# Computed longitudinal speed of sound and Poisson's ratio for crystals that contain aluminium

For 9 crystals that contain aluminium, the following table gives the longitudinal speed of sound and Poisson's ratio as calculated with PET-OMAD-S in UPET 0.3.1.

```
crystal      structure  longitudinal speed of sound (km/s)  Poisson's ratio
AlIn4Sb4As        R-3m                                3.43            0.347
Al2BAs3           P3m1                                5.82            0.268
YScAl2N4          P2/m                                8.56            0.252
Al3Rh2Ir          Cmmm                                5.84            0.280
HfNbAlN3         P-3m1                                7.04            0.265
Y6ScAlN8          P2/m                                7.52            0.236
Al2CdSe4           I-4                                3.71            0.265
Al3PtRh2          Cmmm                                5.59            0.302
Al3In2Sb2P3         Cm                                4.92            0.289
```

The longitudinal speed of sound ranges from 3.43 km/s for AlIn4Sb4As up to 8.56 km/s for YScAl2N4. As a rule of thumb, the Poisson's ratio tends to be lower where the longitudinal speed of sound is higher. There are exceptions. Not every crystal fits, though. Al3Rh2Ir has a higher longitudinal speed of sound than Al2CdSe4 (5.84 km/s against 3.71 km/s), yet a higher Poisson's ratio (0.280 against 0.265). Taking the 3 crystals that contain nitrogen on their own, their longitudinal speed of sound averages 7.71 km/s. For the remaining crystals the mean is 4.88 km/s.

These results do not show whether each crystal can be made. Some of them exist only on paper so far.